# Calculated change in volume per atom, distance to the site's neighbours and maximum gap near the Fermi level for point defects in crystals that contain nitrogen

Below, the change in volume per atom, distance to the site's neighbours and maximum gap near the Fermi level of 10 point defects in crystals that contain nitrogen are shown. These values were obtained from LDA calculations in Quantum ESPRESSO.

```
crystal   crystal structure                                                              defect  change in volume (%)  mean distance to neighbours (Å)  max. gap near the Fermi level (eV)
Si3N4                 I-43d                                          In-doped, cell of 28 atoms                  4.48                            2.046                                3.79
Al2GaN3                P3m1                                                            8.33% Sc                  1.69                            2.042                                3.29
GaAl3N4                P3m1                                           C-doped, cell of 32 atoms                  1.12                            1.940                                3.00
ScInN2                 Pmmn                                                            12.5% Mg                 -0.34                            2.255                                1.93
Si3Ge3N8                 Pm                                           S-doped, cell of 28 atoms                  0.55                            2.322                                1.75
GaN                  Cmc2_1                  12.5% C, +1.2% biaxial strain in the (11-20) plane                  0.26                            1.948                                1.73
Sc3In2N5               Immm                                          Sn-doped, cell of 30 atoms                  0.68                            2.218                                1.19
GaInN2                 P3m1                                          Zn-doped, cell of 36 atoms                 -1.70                            1.988                                0.51
Sc2InN3               P-3m1                                                             4.17% O                 -0.11                            2.327                                0.36
ScAlN2                 R-3m  Zr-doped, +2% biaxial strain in the (0001) plane, cell of 32 atoms                  0.43                            2.195                                0.24
```

Crystals with a larger maximum gap near the Fermi level mostly have a larger change in volume per atom as well. This is a tendency, not a strict rule. One exception is ScInN2 with 12.5% Mg compared with Sn-doped Sc3In2N5: ScInN2 with 12.5% Mg has the larger maximum gap near the Fermi level of the two (1.93 eV against 1.19 eV), yet its change in volume per atom is smaller (-0.34 % against 0.68 %). Averaged over the 4 crystals that contain scandium, the maximum gap near the Fermi level is 0.93 eV. Averaged over the others, it is 2.35 eV.